### Computed mean nearest-neighbour distance, density and formation energy across crystals that contain platinum

This table gives the mean nearest-neighbour distance, density and formation energy of 13 crystals that contain platinum as calculated with r2SCAN in the unnamed code.

| crystal | structure | mean nearest-neighbour distance (Å) | density (g/cm³) | formation energy (eV/atom) |
|---|---|---|---|---|
| NiPt5Si5Ge | Pm | 2.417 | 12.065 | -0.515 |
| Zr2PtSnS8 | C2/m | 2.475 | 4.563 | -1.076 |
| CuPtTeS | I-4m2 | 2.500 | 9.505 | -0.044 |
| Ta8Ni3Pt | Ibam | 2.551 | 15.736 | -0.312 |
| Al2Pt | I4/mmm | 2.586 | 9.194 | -0.758 |
| NbAl5Pt2 | I4/mmm | 2.592 | 8.380 | -0.689 |
| HfPtGe2 | Pmn2_1 | 2.622 | 12.036 | -0.518 |
| Ta8NiPt3 | P422 | 2.623 | 16.970 | -0.417 |
| CuPtIrRu | P3m1 | 2.628 | 16.533 | 0.060 |
| FePt | CsCl type | 2.642 | 14.678 | -0.180 |
| Pt2Bi3Sb | R-3 | 2.762 | 12.557 | -0.315 |
| Ta2PtRu | I4/mmm | 2.801 | 17.163 | -0.517 |
| Au2PdPt | P-6m2 | 2.808 | 17.715 | -0.004 |

In the mean nearest-neighbour distance column, the top value is found for Au2PdPt and the bottom value for NiPt5Si5Ge, 2.808 Å and 2.417 Å respectively. As a rule, where the density is higher, the mean nearest-neighbour distance is larger too. The tendency does not hold for NiPt5Si5Ge compared with NbAl5Pt2. With 12.065 g/cm³ its density is higher than the 8.380 g/cm³ of NbAl5Pt2, while its mean nearest-neighbour distance of 2.417 Å is smaller than 2.592 Å. Likewise, the density of Ta8Ni3Pt is higher than that of HfPtGe2, with 15.736 g/cm³ against 12.036 g/cm³, while the mean nearest-neighbour distance of Ta8Ni3Pt is smaller, at 2.551 Å against 2.622 Å.